A data brief on crystals that contain platinum: bulk modulus and Debye temperature

Listed here are 10 crystals that contain platinum together with their bulk modulus and Debye temperature. The values come from PET-OMat-S calculations run in UPET.

\begin{tabular}{lrr}
\hline
crystal & bulk modulus (GPa) & elastic Debye temperature (K) \\
\hline
CoNiPdPt (Pm) & 166 & 357.2 \\
MnFe3Co2Pt2 (Pmmm) & 118 & 349.0 \\
AlCoNiPt (Pmm2) & 180 & 366.1 \\
FeCoPt2 (R-3m) & 181 & 339.5 \\
Pt4BiSb7 (R3) & 101 & 245.1 \\
Al6CuPt3Rh2 (Cmmm) & 173 & 328.3 \\
Fe4Co3Pt (Cmmm) & 172 & 341.8 \\
AlPtPb (Imma) & 90 & 160.7 \\
MnFe2Ni5Pt2 (P4mm) & 183 & 360.8 \\
PtSb (NiAs type) & 118 & 168.9 \\
\hline
\end{tabular}

Of all entries, AlPtPb shows the lowest bulk modulus, 90 GPa, while MnFe2Ni5Pt2 shows the highest, 183 GPa. Crystals with a higher bulk modulus tend to have a higher Debye temperature as well. For FeCoPt2 and CoNiPdPt, the relation is reversed. The bulk modulus of FeCoPt2 is higher (181 GPa against 166 GPa), but its Debye temperature is lower (339.5 K against 357.2 K). Taking only the 3 crystals that contain nickel, the bulk modulus averages 176 GPa. The remaining crystals average 136 GPa.